For 9 crystals of three elements, the Debye temperature, formation energy, longitudinal speed of sound and shear modulus listed here were obtained from calculations with r2SCAN, carried out in VASP.

| crystal | structure | elastic Debye temperature (K) | formation energy (eV/atom) | longitudinal speed of sound (km/s) | shear modulus (GPa) |
|---|---|---|---|---|---|
| HgCdTe2 | P-4m2 | 147.59 | -0.37 | 3.0 | 13.98 |
| W3P2N | R32 | 407.99 | -0.10 | 5.7 | 110.00 |
| InBP2 | R3m | 436.04 | 0.07 | 6.1 | 51.36 |
| FeCo2Ge | Heusler | 500.31 | -0.23 | 6.3 | 102.52 |
| ScInN2 | Pmn2_1 | 417.64 | -0.99 | 6.4 | 49.19 |
| GaInN2 | Pmc2_1 | 481.98 | -0.37 | 6.4 | 78.15 |
| CoPdO2 | R-3m | 528.24 | -1.10 | 6.7 | 94.64 |
| SrZrO3 | cubic perovskite | 587.51 | -3.60 | 7.5 | 97.96 |
| Y2Si2O7 | C2/m | 559.73 | -3.56 | 7.6 | 62.61 |

The highest formation energy in the table belongs to InBP2 (0.07 eV/atom). The lowest is that of SrZrO3 (-3.60 eV/atom). In general, a higher longitudinal speed of sound is accompanied by a lower formation energy, though the relation is not strict. An exception is found in InBP2 and HgCdTe2. The longitudinal speed of sound of InBP2 is higher (6.1 km/s against 3.0 km/s), but its formation energy, at 0.07 eV/atom, is higher than that of HgCdTe2, at -0.37 eV/atom. Of the crystals listed, 3 contain oxygen. Their mean formation energy is -2.75 eV/atom, compared with -0.33 eV/atom for the others.